Antimony-doped crystals that contain nitrogen and their substitution energy, change in volume per atom and density of states near the Fermi level

The table holds 8 antimony-doped crystals that contain nitrogen. It lists their substitution energy, change in volume per atom and density of states near the Fermi level. VASP was used to compute these with PBE.

```
crystal    crystal structure                      defect  substitution energy (eV)  change in volume (%)  DOS within 0.4 eV of the Fermi level (states/eV per atom)
TaNbN2                    Cm  Sb-doped, cell of 24 atoms                     5.275                  2.24                                                       0.10
TaNb2N3                P-6m2  Sb-doped, cell of 24 atoms                     5.615                  2.06                                                       0.15
Hf2TaNbN4               P3m1  Sb-doped, cell of 32 atoms                     5.348                  2.30                                                       0.26
TaNbCN                   R3m  Sb-doped, cell of 28 atoms                     5.709                  2.20                                                       0.31
Hf2NbN3                P-3m1  Sb-doped, cell of 24 atoms                     5.841                  3.06                                                       0.34
MoN                   P6_3mc  Sb-doped, cell of 32 atoms                     5.420                  2.92                                                       0.47
TiNb2MoN4              P-6m2  Sb-doped, cell of 32 atoms                     5.115                  2.38                                                       0.51
Nb8N5                   Cmmm  Sb-doped, cell of 26 atoms                     4.434                  2.46                                                       0.51
```

The density of states near the Fermi level mostly grows with the change in volume per atom. A few crystals may break this pattern. Sb-doped Hf2NbN3 and Sb-doped TiNb2MoN4 go against this tendency. Sb-doped Hf2NbN3 has the larger change in volume per atom, 3.06 % against 2.38 %. Yet its density of states near the Fermi level is lower, 0.34 states/eV per atom against 0.51 states/eV per atom.

Each defect is neutral. Its energy assumes that atoms come from or go to the pure elements.